Using Quantum ESPRESSO 7.5 with PBEsol, we computed the volume per atom and longitudinal speed of sound of 15 crystals that contain mercury. The results are listed in the table.

\begin{tabular}{lrr}
\hline
crystal & volume per atom (Å³) & longitudinal speed of sound (km/s) \\
\hline
NiCu2Hg (P4/mmm) & 13.101 & 4.4 \\
MgZnHgS3 (P3m1) & 22.271 & 4.3 \\
Li2HgGeO4 (C222\_1) & 12.592 & 4.1 \\
AlCdCuHgSe4 (I-4) & 24.616 & 3.8 \\
Cd3HgSeS3 (P3m1) & 25.817 & 3.7 \\
Ca3Cd2Hg (P-3m1) & 26.372 & 3.5 \\
CdHgSeS (P3m1) & 26.830 & 3.4 \\
Mg3HgTe4 (P-43m) & 33.681 & 3.3 \\
HgS (wurtzite) & 25.468 & 3.3 \\
HgCdSe2 (Pmn2\_1) & 28.608 & 3.2 \\
HgTe (rock salt) & 26.975 & 3.0 \\
Hg4Te3Se (P-43m) & 33.250 & 2.8 \\
HgTe (zinc blende) & 34.528 & 2.8 \\
HgTe (P3\_121) & 29.839 & 2.4 \\
Cs2HgTe2 (Pbam) & 46.634 & 1.8 \\
\hline
\end{tabular}

I found that a higher longitudinal speed of sound usually went together with a smaller volume per atom. This did not hold for Mg3HgTe4 and HgTe (rock salt). The longitudinal speed of sound of Mg3HgTe4 was higher, 3.3 km/s against 3.0 km/s, yet its volume per atom was larger, 33.681 Å³ against 26.975 Å³. The 6 crystals that contain tellurium had a mean longitudinal speed of sound of 2.7 km/s, while the mean for the remaining crystals was 3.7 km/s.